### Table of elastic constant C13 and estimated Vickers hardness for crystals that contain carbon

The following table holds calculated values. It gives the elastic constant C13 and estimated Vickers hardness for 14 crystals that contain carbon. The calculations used PET-OMAD-S in UPET.

```
crystal             C13 (GPa)  estimated Vickers hardness (GPa)
Si2Ge2SnC (I-4m2)          73                                 5
Si5Ge4C (R3m)              48                                 7
Si4Ge3Sn2C3 (P3m1)         52                                 8
Si4GeC (P3m1)              61                                 9
Si5C (P3m1)                65                                 9
Ge2C (I4_1/amd)            89                                 9
Si5C (I-4m2)               83                                 9
Si3GeC2 (I-4m2)           119                                12
Si3SnC4 (R3m)              67                                21
Si4GeCN8 (R3m)             63                                21
Si4SnC5 (I-4m2)           122                                22
SiC (wurtzite)             39                                28
GeC3 (P-4m2)              118                                34
SiC7 (P3m1)                30                                49
```

SiC7 has the highest estimated Vickers hardness in the table, at 49 GPa. Si2Ge2SnC has the lowest, at 5 GPa. No clear link between the estimated Vickers hardness and the elastic constant C13 appears in this table.